# Formation energy and shear modulus across crystals that contain antimony

For 20 crystals that contain antimony, we calculated the formation energy and shear modulus with r2SCAN in VASP 6.6.1, and the results are gathered in the table below. We should keep in mind that the mean atomic mass comes from the formula alone, not from the calculations.

```
crystal	mean atomic mass (u)	formation energy (eV/atom)	shear modulus (GPa)
In4SbAs3 (P-43m)	100.73	-0.336	25.8
In3AgSb2Te2 (P-4m2)	118.88	-0.303	17.7
In4SbP2N (Pmm2)	82.12	-0.148	32.0
NaSbO3 (cubic perovskite)	38.55	-1.723	121.7
B4SbP3 (Amm2)	32.24	-0.156	139.2
In3SbAs2 (P3m1)	102.68	-0.322	25.7
Al3SbAs2 (P3m1)	58.76	-0.466	39.7
Al3GaSb3As (Pm)	73.86	-0.299	34.7
Mg2BiSb3O12 (Cmm2)	45.27	-1.874	97.2
Ga4SbP3 (P6_3mc)	61.70	-0.393	49.7
B3SbAsP (Cm)	43.35	-0.028	127.1
GaHgSbSe (R3m)	117.76	-0.288	24.3
AlInSbP (R3m)	73.63	-0.345	33.0
InBSbN (P3m1)	65.35	0.071	49.8
Ga2In5Sb7 (R3m)	111.85	-0.218	23.3
Ga4SbAs3 (P-43m)	78.18	-0.371	43.3
MgGeSbAs (I2_12_12_1)	73.40	-0.226	24.6
In4SbAs2P (P-42m)	95.23	-0.319	26.9
Rb2NbSbO6 (Fm-3m)	48.16	-2.225	130.0
InBSbP (R3m)	69.59	0.029	49.4
```

For the shear modulus, the two extremes are B4SbP3, at 139.2 GPa, and In3AgSb2Te2, at 17.7 GPa. Crystals with a higher mean atomic mass mostly have a lower shear modulus, although this is a tendency rather than a strict rule. Not every pair follows this. Although In4SbP2N has a higher mean atomic mass than MgGeSbAs (82.12 u against 73.40 u), its shear modulus is higher (32.0 GPa against 24.6 GPa). For the 3 crystals that contain oxygen, the mean shear modulus comes to 116.3 GPa. The remaining crystals average 45.1 GPa.